# Crystals that contain germanium: bulk modulus and formation energy

For 10 crystals that contain germanium, the bulk modulus and formation energy were calculated with PET-MAD-S 1.6 in UPET and collected in the table below.

```
crystal             bulk modulus (GPa)  formation energy (eV/atom)
GeC (rock salt)                  148.0                       1.260
Si3GeSnC3 (Pm)                    97.6                       0.410
Ge3Sb4 (P6_3/m)                   28.7                       0.314
TiSi2Ge4Sn (P-42m)                66.5                       0.183
AuGe2 (fluorite)                  97.7                       0.165
Si4Ge6SnPb (Pmm2)                 65.6                       0.080
Si8Ge7C (C2)                      88.9                       0.076
GeSiC2 (I-42d)                   192.9                      -0.001
Th2SiGe (Pmc2_1)                  92.9                      -0.782
Y3SiGeF (P-4m2)                   69.3                      -1.321
```

The highest formation energy in the table belonged to GeC (1.260 eV/atom), the lowest to Y3SiGeF (-1.321 eV/atom). Knowing the bulk modulus of a crystal here gave no clear indication of its formation energy.

Some of the crystals listed here exist only on paper. The calculations did not establish whether each of them can be made.